**Calculated maximum shift of a host atom, defect formation energy and maximum gap near the Fermi level for point defects in crystals that contain tantalum**

The table below covers 6 point defects in crystals that contain tantalum. Its columns give the maximum shift of a host atom, defect formation energy and maximum gap near the Fermi level. None of these values was measured. They come from PBEsol calculations in the unnamed code.

| crystal | crystal structure | defect | max. shift of a host atom (Å) | defect formation energy (eV) | max. gap near the Fermi level (eV) |
|---|---|---|---|---|---|
| Ta2NbVO10 | Pm | Nb-on-Ta antisite (site 1 of 2), cell of 28 atoms | 0.0 | 0.506 | 1.6 |
| Sr3TaAl3Si2O14 | P321 | O interstitial, cell of 47 atoms | 0.5 | 1.159 | 4.3 |
| Ta2O5 | Cm | Ta interstitial, cell of 43 atoms | 1.1 | 2.184 | 2.0 |
| Li3TaO4 | Pmn2_1 | Ta interstitial, cell of 33 atoms | 1.5 | 5.656 | 3.0 |
| Ba2LaTaO6 | R-3 | O vacancy, cell of 29 atoms | 0.1 | 6.439 | 2.8 |
| SrTa2O6 | P4/mmm | Sr vacancy, cell of 35 atoms | 0.1 | 9.241 | 2.4 |

Sort the crystals by the maximum gap near the Fermi level, and the defect formation energy shows no clear pattern. The defect formation energy spans a range from 0.506 eV for the Nb-on-Ta antisite in Ta2NbVO10 to 9.241 eV for the Sr vacancy in SrTa2O6. All defects here are neutral, and their energies refer to atoms exchanged with the pure elements.